The table lists the density and maximum zone-centre phonon frequency without LO shift of 17 crystals that contain aluminium, calculated at the PET-OMAD-S level with UPET. The mean atomic mass is not a computed quantity but follows directly from the chemical formula.

```
crystal             structure  density (g/cm³)  max. phonon at Γ, no LO shift (cm⁻¹)  mean atomic mass (u)
Hf5Al2C3                 R-3m            10.51                                 606.3                  98.2
AlGa3Sb2As2              Cmm2             5.10                                 325.8                  78.7
AlAuS2                  I-42d             5.83                                 433.6                  72.0
HfAlRu3N3               P-6m2             9.90                                 636.6                  68.8
SrAlGe                  P-6m2             4.20                                 355.6                  62.4
TiTa2NbAl8               Imm2             6.31                                 354.2                  59.9
AlGa3                  P4/mmm             5.70                                 220.6                  59.0
HfAlCN                   P3m1             8.73                                 668.5                  57.9
Al2In                   P-3m1             4.77                                 322.6                  56.3
AlAgSi                 P4/nmm             5.37                                 373.1                  54.3
TiAlGa                 I4_1md             5.24                                 342.6                  48.2
Ti2AlGa                  Pmmm             5.18                                 317.2                  48.1
LaAlO3       cubic perovskite             6.50                                 650.3                  42.8
Al2Cu                   P-3m1             4.55                                 327.0                  39.2
Al2InBP4                 P3m1             3.26                                 675.3                  37.9
Al6AsP5                    Pm             2.60                                 432.0                  32.6
TiAlC2                   R-3m             4.20                                 720.2                  24.7
```

A comparison of the maximum zone-centre phonon frequency without LO shift with the mean atomic mass yields no discernible pattern across this set. AlGa3Sb2As2 and Al2Cu are almost identical in maximum zone-centre phonon frequency without LO shift, with 325.8 cm⁻¹ and 327.0 cm⁻¹, but differ markedly in mean atomic mass: 78.7 u against 39.2 u.